I ran LDA calculations in GPAW for 8 point defects in crystals that contain tantalum, and the table collects the resulting maximum shift of a host atom and outward shift of the neighbours.

```
crystal      crystal structure                                                     defect  max. shift of a host atom (Å)  mean outward shift of neighbours (Å)
Ba3SrTa2O9               P-3m1                               Ta vacancy, cell of 29 atoms                          0.485                                 -0.02
TiTaNbC3                  I4mm  C vacancy (next to 1 Nb, 1 Ta and 4 Ti), cell of 29 atoms                          0.139                                  0.12
TaNbWC3                   I4mm                        Ta-on-Nb antisite, cell of 30 atoms                          0.107                                 -0.01
Ti4TaNb2Al9               Pmmm          Al-on-Ti antisite (site 2 of 4), cell of 32 atoms                          0.092                                 -0.01
TaWMo3P5                  P3m1                 Mo vacancy (site 1 of 3), cell of 29 atoms                          0.090                                 -0.09
Ta2Si                   I4/mcm                               Si vacancy, cell of 23 atoms                          0.075                                 -0.07
Ti2TaRu3                P4/mmm                        Ta-on-Ti antisite, cell of 24 atoms                          0.024                                  0.02
Ta2NbC3                  P-3m1                        Ta-on-Nb antisite, cell of 24 atoms                          0.010                                 -0.01
```

Looking at the outward shift of the neighbours, the range runs from -0.09 Å for the Mo vacancy in TaWMo3P5 up to 0.12 Å for the C vacancy in TiTaNbC3. In this table there is no clear relation between the maximum shift of a host atom and the outward shift of the neighbours. Splitting the table helps here: the 3 crystals that contain titanium average 0.04 Å in outward shift of the neighbours, the others -0.04 Å.